The table below lists the volume per atom, elastic constant C33 and elastic constant C13 of 12 crystals of four elements, calculated with SevenNet-l3i5+D3(BJ) in SevenNet 0.13.0.

| crystal | structure | volume per atom (Å³) | C33 (GPa) | C13 (GPa) |
|---|---|---|---|---|
| Al4Te2SeS | P3m1 | 27.76 | 29.8 | 14 |
| KYI2F2 | R3m | 27.26 | 51.1 | 18 |
| K2CdCl2F2 | P4/mmm | 25.49 | 22.9 | 5 |
| AlSbTeSe2 | R3m | 24.89 | 44.5 | 25 |
| Al4TeSeS2 | P3m1 | 24.79 | 31.9 | 9 |
| Al4GaAs4P | I-4 | 22.20 | 102.8 | 64 |
| LaTaPb2O6 | R-3 | 15.53 | 137.9 | 67 |
| MgZn3CdO5 | R3m | 12.91 | 224.8 | 91 |
| ZnGaTlO4 | R3m | 12.57 | 219.8 | 118 |
| ZnAlTlO4 | R3m | 12.03 | 245.0 | 117 |
| Zr2SiGeO8 | I-4m2 | 11.59 | 428.3 | 144 |
| SiGeSn2O8 | I-4 | 10.25 | 196.6 | 118 |

Of the crystals listed, Al4Te2SeS has the largest volume per atom, at 27.76 Å³, and SiGeSn2O8 has the smallest, at 10.25 Å³. Crystals with a larger volume per atom generally have a lower elastic constant C13.

Compared with K2CdCl2F2, Al4Te2SeS has a larger volume per atom (27.76 Å³ versus 25.49 Å³) but a higher elastic constant C13 (14 GPa versus 5 GPa), contrary to the general pattern. The comparison of KYI2F2 with Al4TeSeS2 also runs against the tendency. With a volume per atom of 27.26 Å³, compared with 24.79 Å³ for Al4TeSeS2, KYI2F2 has the larger volume per atom of the two, but its elastic constant C13 is higher: 18 GPa against 9 GPa. Separating the 6 crystals that contain oxygen from the rest gives mean volume per atom values of 12.48 Å³ and 25.40 Å³ respectively.